# Table of surface energy, mean nearest-neighbour distance and density of states near the Fermi level: films that contain hafnium

Calculated with PBEsol in the unnamed code, the surface energy, mean nearest-neighbour distance and density of states near the Fermi level of 11 films that contain hafnium are listed here.

```
crystal          crystal structure    film  surface energy (J/m²)  mean nearest-neighbour distance (Å)  DOS within 0.2 eV of the Fermi level (states/eV per atom)
HfGeTe(100)                 P4/nmm   9.6 Å                    1.3                                 2.80                                                      0.324
HfTiSi4(001)                  C2/m  19.2 Å                    1.7                                 2.50                                                      0.283
HfTi(010)                       Cm   4.6 Å                    2.0                                 2.77                                                      1.581
ZrHfCu(100)                   I4mm   6.3 Å                    2.2                                 2.73                                                      1.243
HfN(10-10)               NiAs type   5.4 Å                    2.3                                 2.16                                                      0.342
HfRh3(111)              Cu3Au type   6.7 Å                    2.5                                 2.70                                                      1.150
HfTiN(010)                    Cmmm  11.2 Å                    2.8                                 2.11                                                      0.823
Zr2HfN3(10-10)               P-3m1   5.6 Å                    2.8                                 2.07                                                      0.495
ZrHfTiN3(11-20)               P3m1   6.3 Å                    2.9                                 2.07                                                      0.474
Hf2CrCN2(11-20)               P3m1   9.5 Å                    3.1                                 2.06                                                      0.295
ZrHfC2(11-20)                P-6m2  10.0 Å                    3.6                                 2.24                                                      0.393
```

Crystals with a higher surface energy mostly have a smaller mean nearest-neighbour distance. The tendency fails for ZrHfC2(11-20) and Zr2HfN3(10-10): surface energy 3.6 J/m² against 2.8 J/m², mean nearest-neighbour distance 2.24 Å against 2.07 Å. The crystal with the higher surface energy, ZrHfC2(11-20), has the larger mean nearest-neighbour distance.

The tendency likewise fails for ZrHfCu(100) against HfTiSi4(001): a higher surface energy (2.2 J/m² against 1.7 J/m²) goes with a larger mean nearest-neighbour distance (2.73 Å against 2.50 Å). The surface energy is highest for ZrHfC2(11-20) and lowest for HfGeTe(100). Split by whether they contain zirconium, the crystals give mean surface energies of 2.9 J/m² for the 4 that do and 2.2 J/m² for the others.